### Table of formation energy and lattice parameter a for crystals of space group P6_3/mmc that contain fluorine

Below are the formation energy and lattice parameter a of 8 crystals of space group P6_3/mmc that contain fluorine. The values come from PBE+U calculations done in VASP, not from measurement. The mean atomic mass is not a result of the calculations. It follows directly from the formula.

```
crystal     formation energy (eV/atom)  a (Å)  mean atomic mass (u)
K3Ni2F9                          -2.46   5.85                 28.98
Cs2RbNi3F9                       -2.62   6.06                 46.56
CsK2Co3F9                        -2.64   6.00                 37.26
Cs3Zn2CoF9                       -2.73   6.19                 50.63
Cs3MnFe2F9                       -2.85   6.31                 49.09
CsRb2Fe2F9                       -2.88   6.30                 41.89
Rb3MgMn2F9                       -3.19   6.07                 37.44
Rb3Mg2NiF9                       -3.23   5.93                 35.65
```

The largest lattice parameter a belongs to Cs3MnFe2F9, at 6.31 Å. The smallest belongs to K3Ni2F9, at 5.85 Å. In most cases, the crystal with the larger lattice parameter a also has the higher mean atomic mass. Against the tendency, the mean atomic mass of Cs3MnFe2F9 is lower than that of Cs3Zn2CoF9 (49.09 u against 50.63 u), even though Cs3MnFe2F9 has the larger lattice parameter a (6.31 Å against 6.19 Å). If we take only the 3 crystals that contain nickel, the mean lattice parameter a is 5.95 Å, compared with 6.17 Å for the remaining ones.